SIESTA 5.4.2 calculations with AM05 supplied the lattice parameter a, Fermi velocity, maximum zone-centre phonon frequency without LO shift and minimum optical phonon frequency of the 8 crystals with the Heusler structure tabulated below.

| crystal | a (Å) | mean Fermi velocity (×10⁵ m/s) | max. phonon at Γ, no LO shift (cm⁻¹) | min. optical phonon at Γ (cm⁻¹) |
|---|---|---|---|---|
| Al2NiAg | 6.04 | 10.80 | 291.7 | 136.3 |
| LiGa2Pd | 6.10 | 10.67 | 391.7 | 136.4 |
| YTlAu2 | 6.95 | 8.88 | 141.8 | 81.8 |
| YInAu2 | 6.88 | 8.36 | 157.4 | 75.8 |
| YCdAu2 | 6.83 | 7.32 | 170.4 | 80.7 |
| Al2NiRh | 5.87 | 4.90 | 346.8 | 177.9 |
| AlRu2W | 6.08 | 2.44 | 324.2 | 152.0 |
| AlRu2Mo | 6.06 | 2.33 | 327.9 | 171.8 |

The lattice parameter a and the minimum optical phonon frequency mostly move in opposite directions in this table. Compared with Al2NiAg, AlRu2W has a larger lattice parameter a, 6.08 Å against 6.04 Å. Even so, its minimum optical phonon frequency of 152.0 cm⁻¹ is higher than that of Al2NiAg, 136.3 cm⁻¹.